Listed below are 15 films with (010) faces, each with its surface energy and work function as calculated with PBEsol in the unnamed code.

| crystal | crystal structure | film | surface energy (J/m²) | work function (eV) |
|---|---|---|---|---|
| WMo2(010) | C2/m | 6.6 Å | 3.383 | 4.8 |
| TiNbCN(010) | C2/m | 6.1 Å | 3.164 | 3.8 |
| Zr4CN3(010) | C2/m | 6.4 Å | 2.882 | 3.6 |
| CoRh(010) | Amm2 | 5.5 Å | 2.770 | 5.0 |
| Rh2SiGe(010) | Pmc2_1 | 6.4 Å | 2.437 | 4.5 |
| HfTi(010) | Cm | 4.6 Å | 1.975 | 3.4 |
| Fe3NiSi2(010) | Amm2 | 3.9 Å | 1.839 | 4.7 |
| Pd5PtSi3(010) | Amm2 | 11.1 Å | 1.726 | 4.8 |
| Sc6As2S(010) | C2/m | 7.4 Å | 1.491 | 3.3 |
| LuZr(010) | Cm | 8.2 Å | 1.484 | 3.1 |
| Al5NiCu2Ag2(010) | Cm | 8.2 Å | 1.430 | 4.7 |
| ZrPtGe2(010) | Pmn2_1 | 6.2 Å | 1.310 | 4.0 |
| CuAg2Sn(010) | P2_1/m | 9.1 Å | 0.823 | 4.5 |
| CuAuSb(010) | Pmm2 | 6.3 Å | 0.802 | 4.7 |
| TiNbO4(010) | Cmmm | 10.1 Å | 0.627 | 4.2 |

Across these crystals, the surface energy does not follow the work function in any evident way. For the 3 crystals that contain zirconium, the work function averages 3.6 eV, whereas the other crystals average 4.4 eV. Of the crystals listed, CoRh(010) has the largest work function, 5.0 eV, and LuZr(010) the smallest, 3.1 eV.